With optB86b-vdW in VASP, the lattice parameter a and Drude plasma energy were calculated for 8 crystals of the CsCl type. The table collects the results.

```
crystal   a (Å)  Drude plasma energy (eV)
AlIr     3.0055                     4.408
CaPd     3.4903                     4.636
BePd     2.8176                     7.109
WMo      3.1587                     7.480
MgPd     3.1566                     7.716
AlRu     2.9912                     7.779
ReW      3.1366                     8.490
MgAg     3.2993                     8.491
```

In this table, Drude plasma energy and lattice parameter a show no clear relation. A single element is replaced by the next heavier one from the same group in this series, but the Drude plasma energy neither rises nor falls throughout: BePd 7.109 eV, MgPd 7.716 eV, CaPd 4.636 eV.